### The shear modulus, isotopically pure lattice thermal conductivity at 300 K and formation energy of crystals of space group P-43m from calculation

Calculations with VASP at the PBEsol level supply the shear modulus, isotopically pure lattice thermal conductivity at 300 K and formation energy of the 10 crystals of space group P-43m assembled in the table.

```
crystal   shear modulus (GPa)  lattice thermal conductivity at 300 K, single isotopes (W/(m K))  formation energy (eV/atom)
Mg3PbSe4                  4.5                                                              1.63                      -0.938
Cd4Se3S                  15.6                                                              8.23                      -0.571
MgZn3Te4                 19.2                                                             11.28                      -0.490
Mg3BeSe4                 20.1                                                             17.01                      -1.069
NaLi7Se4                 22.2                                                              4.51                      -1.207
Al4Sb3P                  31.8                                                             27.75                      -0.181
Ga4As3P                  45.5                                                             33.91                      -0.333
Al3GaP4                  47.4                                                             40.26                      -0.530
AlB3As4                  82.8                                                            102.83                       0.083
Si3C5                   218.9                                                            252.16                       0.152
```

The formation energy spans the range from -1.207 eV/atom for NaLi7Se4 to 0.152 eV/atom for Si3C5. Taken together, the entries show the formation energy growing with the isotopically pure lattice thermal conductivity at 300 K in most cases, so that a higher isotopically pure lattice thermal conductivity at 300 K mostly goes with a higher formation energy. One departure from the trend concerns Mg3BeSe4 and Cd4Se3S. Although the isotopically pure lattice thermal conductivity at 300 K of Mg3BeSe4 is higher, at 17.01 W/(m K) compared with 8.23 W/(m K), its formation energy is lower, -1.069 eV/atom against -0.571 eV/atom. Those 4 crystals in the table that contain selenium show a mean formation energy of -0.946 eV/atom, the rest one of -0.216 eV/atom.